Listed here are 8 point defects in crystals that contain calcium and their density of states near the Fermi level and defect formation energy, each value calculated by VASP 6.6.1 with PBE.

```
crystal    crystal structure                                             defect  DOS within 0.4 eV of the Fermi level (states/eV per atom)  defect formation energy (eV)
Ba3Ca               P6_3/mmc                   C interstitial, cell of 25 atoms                                                       1.66                         1.243
CaLiMg2               P4/mmm                   B interstitial, cell of 33 atoms                                                       0.61                         1.164
CaAg                    Cmcm                  Ca interstitial, cell of 25 atoms                                                       0.59                         1.869
SrCaCu2O4             I4/mmm                       Sr vacancy, cell of 31 atoms                                                       0.39                         7.159
CaCu5                 P6/mmm         Cu vacancy (8-fold site), cell of 35 atoms                                                       0.39                         1.019
SrCaCu10              P6/mmm                   H interstitial, cell of 37 atoms                                                       0.38                         0.196
CaGa2               P6_3/mmc                   C interstitial, cell of 25 atoms                                                       0.31                         2.185
CaBe2Ge2              P4/nmm  Ge-on-Be antisite (5-fold site), cell of 30 atoms                                                       0.17                         1.238
```

Between defect formation energy and density of states near the Fermi level the table shows no evident link. Similar defect formation energy, different density of states near the Fermi level: the C interstitial in Ba3Ca at 1.243 eV and 1.66 states/eV per atom, the Ge-on-Be antisite in CaBe2Ge2 at 1.238 eV and 0.17 states/eV per atom. Each defect is neutral, and its energy is for atoms exchanged with the pure elements.